**Lattice parameter a and elastic constant C11 of crystals of space group P4/nmm that contain niobium: calculated values**

The table lists the lattice parameter a and elastic constant C11 of 9 crystals of space group P4/nmm that contain niobium, as calculated with PBEsol in the unnamed plane-wave code.

| crystal | a (Å) | C11 (GPa) |
|---|---|---|
| TaNbC2 | 3.142 | 610.9 |
| TiNbN2 | 3.043 | 553.4 |
| ZrNbN2 | 3.158 | 524.0 |
| NbRuN | 3.007 | 508.0 |
| NbWC | 3.183 | 473.9 |
| TaNbN | 3.120 | 459.6 |
| HfNbN | 3.261 | 341.0 |
| TaNb | 3.273 | 279.1 |
| NbPd | 3.295 | 225.4 |

The elastic constant C11 ranges from 225.4 GPa for NbPd to 610.9 GPa for TaNbC2. A tendency is seen for the elastic constant C11 to fall as the lattice parameter a rises: a larger lattice parameter a mostly goes with a lower elastic constant C11. One exception is given by TaNbC2, whose lattice parameter a (3.142 Å) is larger than that of NbRuN (3.007 Å) while its elastic constant C11 (610.9 GPa) is higher than that of NbRuN (508.0 GPa).